The table lists the density of states near the Fermi level and work function of 6 films with (111) faces. All values were calculated with PBEsol in PySCF 2.15.1. The geometries used here were relaxed with another method, PBE.

<table>
<tr><th>crystal</th><th>crystal structure</th><th>film</th><th>DOS within 0.2 eV of the Fermi level (states/eV per atom)</th><th>work function (eV)</th></tr>
<tr><td>Au(111)</td><td>–</td><td>12 Å, Au at the surface</td><td>0.31</td><td>5.33</td></tr>
<tr><td>PtSn2(111)</td><td>fluorite</td><td>15.1 Å</td><td>0.46</td><td>4.10</td></tr>
<tr><td>Au3Pt2(111)</td><td>–</td><td>12 Å, Pt at the surface</td><td>0.61</td><td>6.00</td></tr>
<tr><td>Pd(111)</td><td>fcc</td><td>6.8 Å</td><td>2.51</td><td>5.24</td></tr>
<tr><td>Ru(111)</td><td>fcc</td><td>19.8 Å</td><td>1.22</td><td>5.25</td></tr>
<tr><td>PdPt3(111)</td><td>Cu3Au type</td><td>4.6 Å</td><td>2.18</td><td>5.70</td></tr>
</table>

In this table, the density of states near the Fermi level does not follow the work function in any clear way. Pd(111) and Ru(111) have nearly the same work function, 5.24 eV and 5.25 eV. Their density of states near the Fermi level differs clearly: 2.51 states/eV per atom against 1.22 states/eV per atom.